## Calculated formation energy, lattice parameter a, shear modulus and band gap of crystals of space group P2_1/c that contain oxygen

The table covers 6 crystals of space group P2_1/c that contain oxygen. Its columns give the formation energy, lattice parameter a, shear modulus and band gap, as calculated with PBEsol in the unnamed code.

| crystal | formation energy (eV/atom) | a (Å) | shear modulus (GPa) | band gap (eV) |
|---|---|---|---|---|
| CaBeO4 | −1.6036 | 4.57 | 57.97 | 2.271 |
| SrMgO4 | −1.8136 | 5.13 | 48.39 | 2.701 |
| La2ScInO6 | −3.0912 | 5.67 | 69.98 | 4.205 |
| La2ScGaO6 | −3.1902 | 5.57 | 80.31 | 4.287 |
| La2ScAlO6 | −3.4898 | 5.53 | 92.97 | 4.272 |
| La2YScO6 | −3.5599 | 5.74 | 70.61 | 4.147 |

The lowest shear modulus is found for SrMgO4, with 48.39 GPa. The highest is found for La2ScAlO6, with 92.97 GPa. Crystals with a larger band gap mostly have a higher shear modulus as well. SrMgO4 goes against this tendency when set beside CaBeO4. Its band gap is larger (2.701 eV against 2.271 eV). Its shear modulus is lower (48.39 GPa against 57.97 GPa). The band gap of La2ScInO6 and La2ScAlO6 is nearly the same (4.205 eV and 4.272 eV). Their shear modulus values, 69.98 GPa and 92.97 GPa, are clearly apart. Down the group, the shear modulus falls at each step: La2ScAlO6 92.97 GPa, La2ScGaO6 80.31 GPa, La2ScInO6 69.98 GPa.

Band gaps calculated with PBEsol are usually smaller than measured ones.